To get a feel for how such data can be read, we start from a table of 12 crystals of space group P3m1 that contain phosphorus. Their band gap and lattice parameter a were calculated with LDA in Quantum ESPRESSO. We should keep in mind that the mean atomic mass is fixed by the formula and is therefore not a calculated result.

| crystal | mean atomic mass (u) | band gap (eV) | a (Å) |
|---|---|---|---|
| Al5InPN5 | 29.2 | 0.00 | 3.062 |
| B3SbAsP | 43.3 | 0.41 | 3.408 |
| Al2InAsP4 | 46.0 | 0.00 | 4.081 |
| Al3SbAsP | 51.4 | 0.42 | 4.042 |
| Ga3AsPN | 54.8 | 0.00 | 3.648 |
| AlIn2P3 | 58.3 | 1.17 | 4.024 |
| Nb4P3C | 59.6 | 0.00 | 3.252 |
| AlIn3P4 | 61.9 | 1.06 | 4.032 |
| AlGaSbP | 62.4 | 0.26 | 4.040 |
| Al3Ga3Sb5P | 77.5 | 0.00 | 4.217 |
| Al3In3Sb5P | 88.8 | 0.00 | 4.357 |
| In2SbP | 95.6 | 0.00 | 4.319 |

If we sort the table by lattice parameter a, Al3In3Sb5P comes out on top with 4.357 Å, and Al5InPN5 sits at the bottom with 3.062 Å. As a rule of thumb for this table, a higher mean atomic mass mostly comes with a larger lattice parameter a, even if not every pair of crystals follows it. Not every pair follows the trend, however. Nb4P3C has a higher mean atomic mass than Al2InAsP4, with 59.6 u compared with 46.0 u, but its lattice parameter a of 3.252 Å is smaller than the 4.081 Å of Al2InAsP4. Likewise, AlIn2P3 and Al3SbAsP do not follow the pattern. With 58.3 u, AlIn2P3 has the higher mean atomic mass, compared with 51.4 u for Al3SbAsP, and yet the lattice parameter a of AlIn2P3, which is 4.024 Å, is smaller than that of Al3SbAsP, which is 4.042 Å. It can also help to split the table into groups. The 6 crystals that contain antimony have a mean lattice parameter a of 4.064 Å, while the rest have a mean of 3.683 Å. With LDA, the calculated band gaps are usually somewhat below the measured ones.